### Comparison of point defects in crystals that contain sulfur by calculated maximum atomic spin moment and maximum gap near the Fermi level

Calculations with r2SCAN+rVV10 in the unnamed code were carried out for 16 point defects in crystals that contain sulfur. The resulting maximum atomic spin moment and maximum gap near the Fermi level are summarized in the table. The geometries used here had been obtained beforehand by relaxation with r2SCAN.

```json
[
  {"crystal": "Cu2ZnSnS4", "crystal structure": "I-42m", "defect": "Fe-doped, cell of 32 atoms", "max. spin moment of an atom (μB)": 3.59, "max. gap near the Fermi level (eV)": 0.22},
  {"crystal": "CoCu2SnS4", "crystal structure": "I-42m", "defect": "Fe-doped, cell of 32 atoms", "max. spin moment of an atom (μB)": 3.20, "max. gap near the Fermi level (eV)": 0.24},
  {"crystal": "CuSbS2", "crystal structure": "Pnma", "defect": "Cr-doped, cell of 32 atoms", "max. spin moment of an atom (μB)": 3.73, "max. gap near the Fermi level (eV)": 0.29},
  {"crystal": "SnS", "crystal structure": "Pnma", "defect": "Ni-doped, cell of 32 atoms", "max. spin moment of an atom (μB)": 1.33, "max. gap near the Fermi level (eV)": 0.51},
  {"crystal": "FeS2", "crystal structure": "Pnnm", "defect": "Fe vacancy, cell of 47 atoms", "max. spin moment of an atom (μB)": 0.62, "max. gap near the Fermi level (eV)": 0.56},
  {"crystal": "RuS2", "crystal structure": "Pnnm", "defect": "Mn-doped, cell of 24 atoms", "max. spin moment of an atom (μB)": 1.22, "max. gap near the Fermi level (eV)": 0.62},
  {"crystal": "CsFeS2", "crystal structure": "Immm", "defect": "P-doped, cell of 32 atoms", "max. spin moment of an atom (μB)": 3.27, "max. gap near the Fermi level (eV)": 0.67},
  {"crystal": "Sc2S3", "crystal structure": "Fddd", "defect": "Ti-doped, cell of 40 atoms", "max. spin moment of an atom (μB)": 0.71, "max. gap near the Fermi level (eV)": 0.91},
  {"crystal": "Tl3SbS3", "crystal structure": "R3m", "defect": "P-doped, cell of 28 atoms", "max. spin moment of an atom (μB)": 0.33, "max. gap near the Fermi level (eV)": 0.93},
  {"crystal": "InBi2SbTe4S2", "crystal structure": "–", "defect": "Mg-doped, sheet, cell of 20 atoms", "max. spin moment of an atom (μB)": 0.10, "max. gap near the Fermi level (eV)": 1.05},
  {"crystal": "BeCd3S4", "crystal structure": "P-43m", "defect": "Sb-doped, cell of 32 atoms", "max. spin moment of an atom (μB)": 0.21, "max. gap near the Fermi level (eV)": 1.07},
  {"crystal": "KAuS", "crystal structure": "Cmcm", "defect": "Bi-doped, cell of 24 atoms", "max. spin moment of an atom (μB)": 0.20, "max. gap near the Fermi level (eV)": 1.28},
  {"crystal": "CsCrS2", "crystal structure": "R-3m", "defect": "Br-doped, cell of 28 atoms", "max. spin moment of an atom (μB)": 3.05, "max. gap near the Fermi level (eV)": 1.30},
  {"crystal": "NaCrS2", "crystal structure": "R-3m", "defect": "I-doped, cell of 28 atoms", "max. spin moment of an atom (μB)": 3.00, "max. gap near the Fermi level (eV)": 1.39},
  {"crystal": "Ag2SO3", "crystal structure": "P2_1/c", "defect": "Ga-doped, cell of 48 atoms", "max. spin moment of an atom (μB)": 0.24, "max. gap near the Fermi level (eV)": 1.41},
  {"crystal": "SiS2", "crystal structure": "–", "defect": "6.25% Ga, sheet", "max. spin moment of an atom (μB)": 0.07, "max. gap near the Fermi level (eV)": 1.57}
]
```

The largest maximum gap near the Fermi level in the table is found for SiS2 with 6.25% Ga (1.57 eV), and the smallest maximum gap near the Fermi level for Fe-doped Cu2ZnSnS4 (0.22 eV). In most cases, the maximum atomic spin moment is smaller where the maximum gap near the Fermi level is larger. One deviation is seen for Br-doped CsCrS2 compared with the Fe vacancy in FeS2: the maximum gap near the Fermi level is larger for Br-doped CsCrS2 (1.30 eV) than for the Fe vacancy in FeS2 (0.56 eV), whereas the maximum atomic spin moment of Br-doped CsCrS2 (3.05 μB) is larger than that of the Fe vacancy in FeS2 (0.62 μB). Nearly matching maximum gaps near the Fermi level (1.28 eV and 1.30 eV) are found for Bi-doped KAuS and Br-doped CsCrS2, yet their maximum atomic spin moments of 0.20 μB and 3.05 μB are clearly distinct. The 3 crystals that contain copper have a mean maximum gap near the Fermi level of 0.25 eV, compared with 1.02 eV for the remaining crystals.